# Values of birefringence, volume per atom and bulk modulus calculated for crystals that contain magnesium

The table lists the birefringence, volume per atom and bulk modulus of 9 crystals that contain magnesium, calculated with PBEsol in VASP 6.6.1.

| crystal | structure | birefringence, extraordinary less ordinary index | volume per atom (Å³) | bulk modulus (GPa) |
|---|---|---|---|---|
| MgZnS2 | P3m1 | -0.02 | 20.87 | 67 |
| Mg2ZnHgS4 | I-42m | -0.09 | 22.28 | 63 |
| Ba3MgS4 | Pm-3m | 0.00 | 29.11 | 50 |
| SrMgGe | half-Heusler | 0.00 | 28.23 | 38 |
| Mg4SiGeO8 | P3m1 | 0.05 | 10.73 | 118 |
| Mg4Te3Se | P-4m2 | 0.01 | 31.43 | 39 |
| Mg2AlAgTe4 | I-42m | -0.05 | 31.63 | 42 |
| Mg6TeSeO12 | R-3 | -0.01 | 10.72 | 135 |
| Mg3ZnS4 | P-43m | 0.00 | 21.68 | 63 |

Ordered by bulk modulus, the crystals fall roughly into the reverse order of volume per atom. The trend does not hold for Mg2AlAgTe4 relative to SrMgGe. The bulk modulus is higher for Mg2AlAgTe4 (42 GPa) than for SrMgGe (38 GPa), while the volume per atom is larger for Mg2AlAgTe4 (31.63 Å³) than for SrMgGe (28.23 Å³). Mg6TeSeO12 has the highest bulk modulus in the table, at 135 GPa, and SrMgGe the lowest, at 38 GPa.